Computed elastic constant C11, elastic constant C44, bulk modulus and density of states near the Fermi level of crystals with the bcc structure

Each row is one of 6 crystals with the bcc structure. The columns hold elastic constant C11, elastic constant C44, bulk modulus and density of states near the Fermi level. The values come from PW91 calculations run in VASP.

| crystal | C11 (GPa) | C44 (GPa) | bulk modulus (GPa) | DOS within 0.2 eV of the Fermi level (states/eV per atom) |
|---|---|---|---|---|
| W | 505 | 137.18 | 302.12 | 0.5 |
| V | 271 | 20.65 | 185.15 | 1.8 |
| Ta | 266 | 69.22 | 196.90 | 1.4 |
| Ba | 12 | 10.53 | 9.03 | 1.3 |
| K | 4 | 2.73 | 3.59 | 0.8 |
| Cs | 2 | 1.41 | 1.98 | 1.3 |

The densities of states near the Fermi level and the elastic constants C11 in this table are not clearly related.